### Change in volume per atom and distance to the site's neighbours in a set of point defects in crystals that contain tellurium

Here are 8 point defects in crystals that contain tellurium. For each one the table gives the change in volume per atom and distance to the site's neighbours. These are calculated values, from r2SCAN runs in VASP.

| crystal | crystal structure | defect | change in volume (%) | mean distance to neighbours (Å) |
|---|---|---|---|---|
| PbTe | rock salt | Hg-doped, cell of 32 atoms | -1.04 | 3.185 |
| Te | P3_121 | 11.1% Ca | -2.36 | 3.165 |
| InTlTe2 | I4/mcm | 12.5% Pb | 0.51 | 3.015 |
| Ag2Te | P2_1/c | Sb-doped, cell of 24 atoms | -0.99 | 2.894 |
| MgZnCdTe3 | P3m1 | Bi-doped, cell of 36 atoms | 0.24 | 2.834 |
| MgTe | wurtzite | Br-doped, cell of 36 atoms | 0.09 | 2.812 |
| CdTe | zinc blende | Hf-doped, cell of 32 atoms | 0.59 | 2.809 |
| RuTe2 | Pa-3 | I-doped, cell of 24 atoms | 0.30 | 2.777 |

The largest distance to the site's neighbours belongs to Hg-doped PbTe, with 3.185 Å. The smallest distance to the site's neighbours belongs to I-doped RuTe2, with 2.777 Å. On the whole, a crystal with a larger distance to the site's neighbours has a smaller change in volume per atom. This is a tendency, not a law. Compare InTlTe2 with 12.5% Pb and Br-doped MgTe. InTlTe2 with 12.5% Pb has the larger distance to the site's neighbours, 3.015 Å against 2.812 Å. But its change in volume per atom, 0.51 %, is larger than the 0.09 % of Br-doped MgTe.